Calculated volume per atom and density of crystals that contain tungsten

Calculations with PBE in the unnamed code yield the volume per atom and density of the 9 crystals that contain tungsten in the table. Only the mean atomic mass is taken directly from the formula.

```
crystal    structure  mean atomic mass (u)  volume per atom (Å³)  density (g/cm³)
W7Mo           Im-3m                 172.9                 16.08            17.85
WC         CsCl type                  97.9                 10.19            15.96
W3Te        P6_3/mmc                 169.8                 18.65            15.12
W3N4           Pm-3m                  86.8                 10.70            13.47
Cr2W     cubic Laves                  95.9                 13.13            12.14
WSi        rock salt                 106.0                 15.88            11.08
WSe2            C2/m                 113.9                 24.28             7.79
Zr2WGe2         R-3m                 102.3                 22.18             7.66
WTe3       ReO3 type                 141.7                 38.70             6.08
```

The volume per atom of WTe3, 38.70 Å³, is the largest in the table, and that of WC, 10.19 Å³, is the smallest. On the whole, the density falls as the volume per atom rises, though not in every case.

The tendency does not hold for W7Mo and W3N4: the volume per atom of W7Mo is larger (16.08 Å³ against 10.70 Å³), but its density, 17.85 g/cm³, is higher than that of W3N4, 13.47 g/cm³. W7Mo is denser than W3N4 despite its larger volume per atom, because its atoms are heavier on average: 172.9 u against 86.8 u. As density is mean atomic mass over volume per atom, this accounts for the difference. W7Mo and WSi have nearly the same volume per atom, 16.08 Å³ and 15.88 Å³, but clearly different values of density, 17.85 g/cm³ and 11.08 g/cm³.